Each row gives bulk modulus and elastic constant C33 for one of 8 crystals that contain magnesium. The values come from revPBE+D3 calculations in SIESTA.

| crystal | structure | bulk modulus (GPa) | C33 (GPa) |
|---|---|---|---|
| MgCl2 | R-3m | 25 | 28.6 |
| MgI2 | R-3m | 23 | 33.6 |
| MgBr2 | R-3m | 28 | 35.5 |
| MgHg2Te2Se | P3m1 | 45 | 59.8 |
| MgCd2Te2Se | P3m1 | 42 | 61.9 |
| MgSiAs2 | I-42d | 63 | 67.3 |
| MgZn2Te2Se | P3m1 | 46 | 78.6 |
| MgSiN2 | I-42d | 175 | 195.0 |

For MgSiN2 the bulk modulus is 175 GPa, the highest value here. For MgI2 it is 23 GPa, the lowest value. Crystals with a higher bulk modulus mostly have a higher elastic constant C33 as well. Compare MgCl2 with MgI2. The bulk modulus is 25 GPa for MgCl2 and 23 GPa for MgI2. The elastic constant C33 is 28.6 GPa for MgCl2 and 33.6 GPa for MgI2, so MgCl2 has the lower elastic constant C33 despite its higher bulk modulus. Consider MgZn2Te2Se 46 GPa, MgCd2Te2Se 42 GPa, MgHg2Te2Se 45 GPa. Only one element differs, moving down a group, but the bulk modulus goes up and down. Calculations of this kind do not show whether all of these crystals can be made. Some exist only on paper.